Electron affinity, ionisation energy, minimum direct gap and mean nearest-neighbour distance of sheets that contain oxygen

For 7 sheets that contain oxygen we calculated the electron affinity, ionisation energy, minimum direct gap and mean nearest-neighbour distance with PBE in Quantum ESPRESSO 7.5, and the table collects those values.

| crystal | electron affinity (eV) | ionisation energy (eV) | minimum direct gap (eV) | mean nearest-neighbour distance (Å) |
|---|---|---|---|---|
| SnPbO2 | 2.2 | 4.610 | 2.45 | 2.29 |
| GeSn3O4 | 2.6 | 5.170 | 2.76 | 2.13 |
| SnO2 | 5.7 | 8.331 | 3.15 | 2.12 |
| BaGeO2 | 0.9 | 3.006 | 2.21 | 2.05 |
| Hg2MoO4 | 4.7 | 6.992 | 2.34 | 1.91 |
| IO3 | 6.2 | 8.095 | 1.93 | 1.88 |
| BrO3 | 7.2 | 8.107 | 0.91 | 1.71 |

The ionisation energy spans from 3.006 eV for BaGeO2 up to 8.331 eV for SnO2. There's a tendency here. Where the electron affinity is larger, the ionisation energy is usually higher as well. Against the trend, IO3 has a larger electron affinity than SnO2, 6.2 eV against 5.7 eV, and an ionisation energy that is lower, 8.095 eV against 8.331 eV.